The following table gives calculated values for the mean nearest-neighbour distance and density of 12 crystals of space group F-43m. The calculations were carried out in VASP 6.6.1 with r2SCAN. The mean atomic mass is included for comparison. It is fixed by the formula and is not a computed result.

```json
[
  {"crystal": "NaLiSiH6", "mean atomic mass (u)": 7.12, "mean nearest-neighbour distance (Å)": 1.7219, "density (g/cm³)": 1.25},
  {"crystal": "Mg4SiSnO8", "mean atomic mass (u)": 26.57, "mean nearest-neighbour distance (Å)": 1.8675, "density (g/cm³)": 4.26},
  {"crystal": "CsKInAgBr6", "mean atomic mass (u)": 87.41, "mean nearest-neighbour distance (Å)": 2.9439, "density (g/cm³)": 4.36},
  {"crystal": "MgIn2N2F2", "mean atomic mass (u)": 45.71, "mean nearest-neighbour distance (Å)": 2.0770, "density (g/cm³)": 5.23},
  {"crystal": "KNaTaNbO6", "mean atomic mass (u)": 43.19, "mean nearest-neighbour distance (Å)": 2.1505, "density (g/cm³)": 5.72},
  {"crystal": "CaNbFePbO6", "mean atomic mass (u)": 49.20, "mean nearest-neighbour distance (Å)": 2.1411, "density (g/cm³)": 6.56},
  {"crystal": "GeSn5N8", "mean atomic mass (u)": 55.59, "mean nearest-neighbour distance (Å)": 2.0557, "density (g/cm³)": 7.29},
  {"crystal": "LaMgNi4", "mean atomic mass (u)": 66.33, "mean nearest-neighbour distance (Å)": 2.6189, "density (g/cm³)": 7.47},
  {"crystal": "VMnGaNi", "mean atomic mass (u)": 58.57, "mean nearest-neighbour distance (Å)": 2.4846, "density (g/cm³)": 8.24},
  {"crystal": "LiInAuSn", "mean atomic mass (u)": 109.36, "mean nearest-neighbour distance (Å)": 2.9811, "density (g/cm³)": 8.90},
  {"crystal": "Cu2AuSb", "mean atomic mass (u)": 111.46, "mean nearest-neighbour distance (Å)": 2.7885, "density (g/cm³)": 11.09},
  {"crystal": "ZrCuHg2", "mean atomic mass (u)": 138.99, "mean nearest-neighbour distance (Å)": 2.8980, "density (g/cm³)": 12.32}
]
```

There is a general tendency for the mean atomic mass to be higher where the density is higher. The trend does not hold for CaNbFePbO6 and CsKInAgBr6. Although the density of CaNbFePbO6 is higher (6.56 g/cm³ compared with 4.36 g/cm³), its mean atomic mass of 49.20 u is lower than the 87.41 u of CsKInAgBr6. CsKInAgBr6 is less dense than CaNbFePbO6 even though its atoms are heavier. The reason is that they take up more room, with a volume per atom of 33.32 Å³ against 12.46 Å³. Density is the mean atomic mass divided by the volume per atom, so the larger volume more than offsets the heavier atoms.